**Values of bulk moduli for crystals that contain fluorine**

Calculated bulk moduli are given here for 8 crystals that contain fluorine. The method is r2SCAN, and the program is the unnamed code. The column of mean atomic mass needs no calculation. The formula fixes it.

```
crystal                    bulk modulus (GPa)  mean atomic mass (u)
TlF (Pbcm)                                 12                 111.7
SnClF (Pnma)                               13                  57.7
CsSrF3 (cubic perovskite)                  45                  55.5
LaF (P6_3/mmc)                             64                  79.0
SrF2 (fluorite)                            74                  41.9
CaZnF4 (I4_1/a)                            78                  30.2
ZnF2 (rutile)                             116                  34.5
BaScO2F (P4/mmm)                          128                  46.7
```

The mean atomic mass and the bulk modulus tend to move in opposite directions in this table. Compare BaScO2F with CaZnF4. The mean atomic mass of BaScO2F is higher: 46.7 u against 30.2 u. The bulk modulus of BaScO2F is higher: 128 GPa against 78 GPa. The bulk modulus is highest for BaScO2F (128 GPa). It is lowest for TlF (12 GPa).